Below are the band gaps of 17 crystals of two elements. None of these numbers are measured. They come from G0W0@PBEsol calculations done in VASP 6.6.1. Before these calculations, the structures had been relaxed with a different method, PBEsol. The mean atomic mass in the table is not a calculated result. It follows directly from the formula.

| crystal | structure | band gap (eV) | mean atomic mass (u) |
|---|---|---|---|
| SnO2 | P4_2/mnm | 2.429 | 50.24 |
| CaO | rock salt | 6.006 | 28.04 |
| BaSe2 | I4/mmm | 2.229 | 98.42 |
| Li3Bi | Fm-3m | 0.888 | 57.45 |
| CuI | zinc blende | 2.139 | 95.22 |
| OsSe2 | Pnnm | 0.282 | 116.06 |
| Ga2O3 | R-3c | 4.548 | 37.49 |
| LiF | wurtzite | 12.014 | 12.97 |
| SnC | zinc blende | 1.281 | 65.36 |
| GaF3 | R-3c | 9.019 | 31.68 |
| ZnO | rock salt | 2.340 | 40.69 |
| Nb2O5 | P2/m | 2.861 | 37.97 |
| SiO2 | P3_221 | 8.835 | 20.03 |
| Sc2O3 | P-3m1 | 5.477 | 27.58 |
| BaTe | rock salt | 2.442 | 132.47 |
| BN | wurtzite | 6.719 | 12.41 |
| BaS | NiAs type | 3.678 | 84.70 |

The largest band gap in the table belongs to LiF (12.014 eV), and the smallest to OsSe2 (0.282 eV). Crystals with a larger band gap tend to have a lower mean atomic mass, though this is a tendency rather than a strict rule.

BaTe goes against this. Its band gap is larger than that of Li3Bi (2.442 eV against 0.888 eV), yet its mean atomic mass is higher (132.47 u against 57.45 u). SnO2 and BaTe have nearly the same band gap (2.429 eV and 2.442 eV), but their mean atomic masses differ clearly, at 50.24 u and 132.47 u.